Calculated electron affinity, ionisation energy and minimum direct gap of films that contain lithium

For 10 films that contain lithium, the electron affinity, ionisation energy and minimum direct gap were calculated with PBE+D3 in CP2K and are given below. Before these calculations, all structures were relaxed with PBE.

\begin{tabular}{lrrrrr}
\hline
crystal & crystal structure & film & electron affinity (eV) & ionisation energy (eV) & minimum direct gap (eV) \\
\hline
LiMgH3(11-20) & R3c & 5.0 Å & 2.227 & 5.4 & 3.29 \\
LiGaAsI(11-20) & R3m & 8.3 Å & 3.720 & 5.1 & 1.37 \\
CsLiBr2(100) & P4/nmm & 13.1 Å & 1.831 & 6.0 & 4.16 \\
NaLiAl2S4(11-20) & P3m1 & 9.6 Å & 3.602 & 5.8 & 2.24 \\
LiCuO(110) & I4/mmm & 12.0 Å & 2.413 & 3.9 & 1.62 \\
Na3Li3Sb2(11-20) & P3m1 & 12.7 Å & 2.801 & 3.6 & 0.76 \\
Li3P(11-20) & P6\_3/mmc & 8.5 Å & 3.087 & 4.1 & 1.01 \\
Li4SiGeS6(010) & Cm & 17.7 Å & 3.671 & 6.0 & 2.41 \\
Cs2LiCl3(110) & Cmcm & 4.2 Å & 1.340 & 5.9 & 4.53 \\
Li2O(111) & antifluorite & 10.7 Å & 0.798 & 4.1 & 3.31 \\
\hline
\end{tabular}

The ionisation energy follows the minimum direct gap in most cases: a larger minimum direct gap, a higher ionisation energy. The trend does not hold for Li2O(111) compared with NaLiAl2S4(11-20). With a minimum direct gap of 3.31 eV against 2.24 eV, Li2O(111) still has the lower ionisation energy, 4.1 eV against 5.8 eV.